Computed values of gap between filled and empty levels, maximum shift of a host atom and outward shift of the neighbours for selenium vacancies in crystals that contain selenium

The following table gives the calculated gap between filled and empty levels, maximum shift of a host atom and outward shift of the neighbours of 15 selenium vacancies in crystals that contain selenium. The calculations were carried out with rev-vdW-DF2 in VASP.

```
crystal      crystal structure                                             defect  gap between filled and empty levels (eV)  max. shift of a host atom (Å)  mean outward shift of neighbours (Å)
W3MoTe4Se4                P3m1         Se vacancy (site 4 of 4), cell of 35 atoms                                     0.000                           0.04                                −0.043
WMo2Se2S4                 P3m1        Se vacancy (next to 3 Mo), cell of 35 atoms                                     0.028                           0.06                                −0.056
W2Mo2Te3Se5               P3m1         Se vacancy (site 4 of 5), cell of 35 atoms                                     0.000                           0.06                                −0.058
W3MoTeSe7                 P3m1         Se vacancy (site 6 of 7), cell of 35 atoms                                     0.105                           0.07                                −0.006
PtSn3Se8                 P-3m1         Se vacancy (site 2 of 4), cell of 35 atoms                                     0.000                           0.09                                 0.002
W3MoSe8                  P-6m2         Se vacancy (site 3 of 4), cell of 35 atoms                                     0.687                           0.09                                −0.085
Mo4Te5Se3                   Pm         Se vacancy (site 2 of 3), cell of 23 atoms                                     0.168                           0.10                                −0.057
GeSb2Se4                     –  Se vacancy (site 4 of 4), sheet, cell of 27 atoms                                     0.191                           0.11                                −0.073
W2TeSe3                   C2/m         Se vacancy (site 3 of 3), cell of 23 atoms                                     0.550                           0.12                                −0.098
WMoTe2Se2                 P3m1         Se vacancy (site 3 of 4), cell of 35 atoms                                     0.000                           0.14                                 0.069
W2TeSe2S                  P3m1         Se vacancy (site 1 of 2), cell of 23 atoms                                     0.477                           0.15                                −0.117
Bi3TeSe2                  P3m1         Se vacancy (site 3 of 4), cell of 35 atoms                                     0.132                           0.21                                −0.118
In2TeSe                   P3m1         Se vacancy (site 2 of 2), cell of 31 atoms                                     0.134                           0.24                                −0.235
ZrSeS                     P3m1                       Se vacancy, cell of 26 atoms                                     0.000                           0.30                                 0.305
GeSe                      Pnma                       Se vacancy, cell of 31 atoms                                     0.552                           0.49                                −0.440
```

The crystals the Se vacancy in W2TeSe3 and the Se vacancy in GeSe have nearly the same gap between filled and empty levels (0.550 eV and 0.552 eV), yet their outward shifts of the neighbours differ clearly (−0.098 Å and −0.440 Å). In general, a larger gap between filled and empty levels is accompanied by a smaller outward shift of the neighbours, although the relation is not strict. Comparison of the Se vacancy in W3MoTeSe7 with the Se vacancy in W2Mo2Te3Se5 shows a departure from this pattern. The gap between filled and empty levels of the Se vacancy in W3MoTeSe7 is larger (0.105 eV compared with 0.000 eV), whereas its outward shift of the neighbours is larger (−0.006 Å compared with −0.058 Å).